Crystals of four elements, calculated mean nearest-neighbour distance and density

The table lists mean nearest-neighbour distance and density for 7 crystals of four elements, calculated with PET-OMat-S in UPET. The mean atomic mass column follows directly from each formula and was not calculated.

```
crystal	structure	mean nearest-neighbour distance (Å)	density (g/cm³)	mean atomic mass (u)
Ba2SrPt3Sb3	R32	2.9522	8.2	146
CuAuPd4Sn2	Amm2	2.7813	11.5	115
Sc2AlB5N8	Cm	1.5703	3.3	18
TaNbMo2As4	Pm	2.5674	9.2	96
La2NiGeO6	P4/mmm	2.0537	7.1	51
Zr2TaCo2Si3	Cmc2_1	2.4318	7.8	71
Al4CoNiPt2	Amm2	2.5261	9.5	77
```

The density is highest for CuAuPd4Sn2, at 11.5 g/cm³, and lowest for Sc2AlB5N8, at 3.3 g/cm³. Where the mean atomic mass is higher, the density is mostly higher as well. One exception is Ba2SrPt3Sb3 compared with Al4CoNiPt2: its mean atomic mass is higher (146 u against 77 u), but its density is lower (8.2 g/cm³ against 9.5 g/cm³). Although its atoms are heavier, Ba2SrPt3Sb3 is the less dense of the two because they take up more room, 29.490 Å³ per atom against 13.424 Å³ for Al4CoNiPt2.